Density, band gap and volume per atom of crystals of space group P-43m that contain oxygen

r2SCAN calculations in VASP 6.6.1 give the density, band gap and volume per atom of the 10 crystals of space group P-43m that contain oxygen listed here. Mean atomic masses are taken from the formulas, not from the calculations.

| crystal | mean atomic mass (u) | density (g/cm³) | band gap (eV) | volume per atom (Å³) |
|---|---|---|---|---|
| ZnCd3O4 | 58 | 6.4 | 0.18 | 15.2 |
| Ag4SO | 80 | 6.2 | 1.07 | 21.5 |
| Au4SO | 139 | 11.2 | 1.36 | 20.6 |
| Ca3ZnO4 | 31 | 3.2 | 2.87 | 16.1 |
| Li4SO | 13 | 1.2 | 3.26 | 17.1 |
| Zr3TiO8 | 37 | 5.7 | 3.89 | 10.9 |
| Zr3SiO8 | 36 | 5.6 | 4.39 | 10.6 |
| Hf3SnO8 | 65 | 9.9 | 4.70 | 10.9 |
| Hf3SiO8 | 58 | 9.3 | 4.83 | 10.3 |
| ZrHf3O8 | 63 | 9.6 | 4.86 | 10.9 |

Band gap and volume per atom tend to move in opposite directions, a larger band gap mostly paired with a smaller volume per atom. Against this tendency, Au4SO has a larger band gap than ZnCd3O4 (1.36 eV against 0.18 eV) and yet a larger volume per atom (20.6 Å³ against 15.2 Å³). The volume per atom is largest for Ag4SO and smallest for Hf3SiO8, at 21.5 Å³ and 10.3 Å³. Averaged over the 3 crystals that contain sulfur, the volume per atom is 19.7 Å³, against 12.1 Å³ for the others.